# Results for point defects in crystals that contain oxygen: defect formation energy and maximum shift of a host atom

Using UPET at the PET-MAD-S 1.6+D3(BJ) level, we calculated the defect formation energy and maximum shift of a host atom of 8 point defects in crystals that contain oxygen. The results are tabulated below.

```
crystal    crystal structure                                                                        defect  defect formation energy (eV)  max. shift of a host atom (Å)
SnO2                P4_2/mnm                                              O interstitial, cell of 25 atoms                           5.4                          0.724
ZrTiPb2O6               P4mm                                           Ti-on-Pb antisite, cell of 30 atoms                          -0.8                          0.252
HfTiO4                 I-4m2  Hf-on-Ti antisite, −1.6% biaxial strain in the (001) plane, cell of 30 atoms                          -1.2                          0.195
InCu7O4                 C2/m                                    Cu vacancy (site 4 of 4), cell of 23 atoms                           0.3                          0.154
HfO2                  P2_1/c                                             Hf interstitial, cell of 25 atoms                           6.2                          0.269
Ga2Si2O7                C2/m                                              H interstitial, cell of 34 atoms                           0.3                          0.797
LuY2ScO6                  R3                              Sc-on-Y antisite (site 1 of 2), cell of 30 atoms                           0.2                          0.152
MgMoH2O5                 P-1                                                  Mg vacancy, cell of 35 atoms                           9.1                          2.410
```

As a rule, though not in every case, the defect formation energy is higher where the maximum shift of a host atom is larger. Compare the Ti-on-Pb antisite in ZrTiPb2O6 with the Cu vacancy in InCu7O4: the former has the larger maximum shift of a host atom, at 0.252 Å against 0.154 Å, but its defect formation energy of -0.8 eV is lower than the 0.3 eV of the Cu vacancy in InCu7O4. In terms of maximum shift of a host atom, the extremes are the Mg vacancy in MgMoH2O5 (2.410 Å) and the Sc-on-Y antisite in LuY2ScO6 (0.152 Å).

The defects are neutral, and their energies are for atoms exchanged with the pure elements.